Values of density and volume per atom for 10 crystals of space group Cm. They were calculated in VASP 6.6.1 with PBEsol. The column for mean atomic mass is not computed. It is taken from the chemical formula.

```json
[
  {"crystal": "Na2HgSiTeSe3", "density (g/cm³)": 4.885, "mean atomic mass (u)": 79.9, "volume per atom (Å³)": 27.16},
  {"crystal": "TaNbAsN", "density (g/cm³)": 10.950, "mean atomic mass (u)": 90.7, "volume per atom (Å³)": 13.75},
  {"crystal": "Ga2In2SbAsP2", "density (g/cm³)": 5.117, "mean atomic mass (u)": 78.5, "volume per atom (Å³)": 25.46},
  {"crystal": "SiGe2Sn", "density (g/cm³)": 4.922, "mean atomic mass (u)": 73.0, "volume per atom (Å³)": 24.63},
  {"crystal": "Si4GeSn2C3", "density (g/cm³)": 4.725, "mean atomic mass (u)": 45.8, "volume per atom (Å³)": 16.11},
  {"crystal": "CoH2O2", "density (g/cm³)": 4.256, "mean atomic mass (u)": 18.6, "volume per atom (Å³)": 7.25},
  {"crystal": "Zr3SnO8", "density (g/cm³)": 4.929, "mean atomic mass (u)": 43.4, "volume per atom (Å³)": 14.61},
  {"crystal": "TiVSiGe", "density (g/cm³)": 5.808, "mean atomic mass (u)": 49.9, "volume per atom (Å³)": 14.26},
  {"crystal": "Cd5PbTeS5", "density (g/cm³)": 5.389, "mean atomic mass (u)": 88.1, "volume per atom (Å³)": 27.15},
  {"crystal": "YAl3P2N2", "density (g/cm³)": 3.319, "mean atomic mass (u)": 32.5, "volume per atom (Å³)": 16.25}
]
```

A higher density mostly goes with a higher mean atomic mass in this table. TiVSiGe goes against this: its density is higher than that of Na2HgSiTeSe3 (5.808 g/cm³ against 4.885 g/cm³), yet its mean atomic mass is lower (49.9 u against 79.9 u). Na2HgSiTeSe3: heavier atoms than TiVSiGe, yet less dense. Cause: volume per atom 27.16 Å³ against 14.26 Å³. The highest density is that of TaNbAsN, at 10.950 g/cm³. The lowest density is that of YAl3P2N2, at 3.319 g/cm³. The density is almost equal for SiGe2Sn (4.922 g/cm³) and Zr3SnO8 (4.929 g/cm³). The mean atomic mass is not: 73.0 u against 43.4 u.